**Crystals that contain fluorine: net spin moment per atom and band gap**

The table below gives the net spin moment per atom and band gap for 13 crystals that contain fluorine. All numbers come from LDA calculations run in CP2K 2026.2. The structures used here come from an earlier relaxation with r2SCAN.

| crystal | net moment per atom (μB) | band gap (eV) |
|---|---|---|
| FeOF (Pmn2_1) | 0.00 | 0.90 |
| MnTlF3 (cubic perovskite) | 0.00 | 1.75 |
| MnNF (Pmn2_1) | 0.00 | 0.00 |
| RbMnF3 (cubic perovskite) | 0.00 | 2.50 |
| Na2CoF6 (Fm-3m) | 0.11 | 0.00 |
| K2MgNiF6 (P4/mmm) | 0.20 | 0.51 |
| NiF3 (R-3c) | 0.25 | 0.00 |
| Na3CrF6 (P-31c) | 0.30 | 2.25 |
| TiCoF6 (P4/mmm) | 0.38 | 0.00 |
| TiCoF6 (Fm-3m) | 0.38 | 0.00 |
| KNiF3 (cubic perovskite) | 0.40 | 0.18 |
| KMnCO3F (P-6m2) | 0.71 | 1.89 |
| FeF3 (R-3c) | 1.25 | 0.28 |

I split the table into two groups. The 4 crystals that contain manganese have a mean band gap of 1.53 eV. For the rest, the mean is 0.46 eV. Knowing the net spin moment per atom of a crystal in this table does not help much to guess its band gap.

The band gaps here come from LDA. Such band gaps are usually smaller than the measured ones.